### Crystals of three elements: mean nearest-neighbour distance and density

Calculations with PBEsol in Quantum ESPRESSO 7.5 give the mean nearest-neighbour distance and density of the 14 crystals of three elements shown in the table. The mean atomic mass column is derived from the formula of each crystal, not calculated.

```
crystal             mean atomic mass (u)  mean nearest-neighbour distance (Å)  density (g/cm³)
TaPdGe (P4/nmm)                    120.0                                2.592             12.1
IrSbSe (Pca2_1)                    131.0                                2.545             11.0
HfNb4C3 (P6_3/mmc)                  73.3                                2.302              9.1
NbMoN2 (Cm)                         54.2                                2.169              8.9
Hg4Te3Se (I-42m)                   158.0                                2.732              7.9
TiMoN2 (Pmma)                       43.0                                2.137              7.4
GaInN2 (Pmc2_1)                     53.1                                1.997              6.7
Zn3Cd2O5 (I-4m2)                    50.1                                2.039              6.2
ZnPbSe2 (R3m)                      107.6                                2.560              6.2
CaTl2Si2 (P4mm)                    101.0                                2.829              5.9
BaY2Zr (P-6m2)                     101.6                                3.326              5.3
MgZn2P2 (P-3m1)                     43.4                                2.462              4.3
Sc4S3N (Pm-3m)                      36.3                                2.498              3.9
TiAlN2 (I-42d)                      25.7                                1.921              3.8
```

Reading down the mean nearest-neighbour distance column, the largest value is that of BaY2Zr, 3.326 Å, and the smallest value is that of TiAlN2, 1.921 Å. Crystals with a higher mean atomic mass tend to have a larger mean nearest-neighbour distance as well. An exception: IrSbSe has a higher mean atomic mass than CaTl2Si2 (131.0 u and 101.0 u), but the mean nearest-neighbour distance of IrSbSe, 2.545 Å, is smaller than that of CaTl2Si2, 2.829 Å.